## Calculated values of maximum atomic spin moment and band gap for crystals that contain vanadium

For 10 crystals that contain vanadium, the following table gives the maximum atomic spin moment and band gap. These values come from calculations with PBE+U, carried out in GPAW. It should be kept in mind that the geometries come from a prior relaxation with PBE. Unlike the other columns, the mean atomic mass is not computed from the calculations. It is fixed by the formula alone.

```
crystal	structure	mean atomic mass (u)	max. spin moment of an atom (μB)	band gap (eV)
Cs2VBiO4	C2	73.72	1.7	1.7
VWO4	I-4m2	49.80	2.1	0.0
Ba2TiVO6	P4/mmm	46.95	1.1	0.0
VMn2BiO7	Cm	43.80	3.9	1.0
HfTiVMoO8	P2	41.77	1.8	0.0
HfTiV2O8	P2	38.02	1.0	1.5
HfTi2VO8	Pm	37.76	1.0	2.1
VClF2	P4/mmm	31.10	1.8	1.1
CaVO3	cubic perovskite	27.80	1.1	0.0
NaVO2	C2/m	26.48	1.8	2.5
```

The maximum atomic spin moment does not appear to follow the band gap in any clear way for these crystals. Among the crystals in the table, 4 contain titanium. Their mean maximum atomic spin moment is 1.2 μB, whereas the mean for the others is 2.1 μB. Calculations like these leave open whether every crystal listed here can be made. Some of them exist only on paper.